This table covers 10 crystals that contain arsenic. Its columns give the Poisson's ratio, elastic constant C13, Young's modulus and transverse speed of sound, computed with PBEsol using VASP 6.6.1.

```
crystal       structure  Poisson's ratio  C13 (GPa)  Young's modulus (GPa)  transverse speed of sound (km/s)
Rb3As          P6_3/mmc           0.3197        4.4                     13                              1.23
RbZn4As3         P4/mmm           0.2765       19.9                     51                              1.91
In4AsP3           P-4m2           0.2917       50.4                     80                              2.49
Al3GaBiAs3          R3m           0.2809       32.1                     80                              2.53
KLi2AsO4          I-42m           0.2627       35.1                     82                              3.19
SrPdPtAs2        P4/nmm           0.3637       95.1                     91                              1.91
BiAsO4           I4_1/a           0.3501       98.1                    126                              2.48
NiAs          NiAs type           0.3448      113.2                    144                              2.59
NiAs2O6           P-31m           0.2756       80.8                    231                              3.96
Nb2V2Si4As3P       I4mm           0.2307       82.4                    271                              4.23
```

The transverse speed of sound and the Young's modulus tend to move together. A higher transverse speed of sound usually comes with a higher Young's modulus. There can be exceptions. In4AsP3 and SrPdPtAs2 break the pattern. The transverse speed of sound of In4AsP3 is higher: 2.49 km/s against 1.91 km/s. But its Young's modulus is lower: 80 GPa against 91 GPa. Group the crystals. The 3 that contain oxygen have a mean transverse speed of sound of 3.21 km/s. The remaining ones have a mean of 2.41 km/s.